**Computed values of minimum direct gaps, crystals of space group R3m that contain arsenic**

For 10 crystals of space group R3m that contain arsenic, we calculated the minimum direct gaps with PBE+D3(BJ), using CP2K. The results are collected in the following table. The atomic positions and cell shapes were relaxed with PBE first. The mean atomic mass in the table is not a calculated result. It follows directly from the formula.

| crystal | mean atomic mass (u) | minimum direct gap (eV) |
|---|---|---|
| Ga2In3AsP4 | 68.3 | 0.28 |
| AlInAsP | 61.9 | 0.60 |
| GaAlAs2 | 61.6 | 0.61 |
| Al4Ga3As7 | 60.1 | 0.75 |
| Al2Ga3As3P2 | 55.0 | 0.88 |
| Al6GaAs7 | 54.0 | 1.21 |
| Al3Ga2As2P3 | 46.3 | 1.19 |
| Al3Ga2AsP4 | 41.9 | 1.33 |
| Al2AsP | 40.0 | 2.09 |
| Al5As2P3 | 37.8 | 2.21 |

The minimum direct gap is largest for Al5As2P3 (2.21 eV) and smallest for Ga2In3AsP4 (0.28 eV). In most cases, the crystal with the higher mean atomic mass has the smaller minimum direct gap. Al6GaAs7 and Al3Ga2As2P3 go against this tendency. With a mean atomic mass of 54.0 u, Al6GaAs7 is above Al3Ga2As2P3 (46.3 u), while the minimum direct gap of Al6GaAs7, 1.21 eV, is larger than that of Al3Ga2As2P3, 1.19 eV. If you take only the 7 crystals that contain gallium, the mean minimum direct gap is 0.89 eV, compared with 1.63 eV for the rest.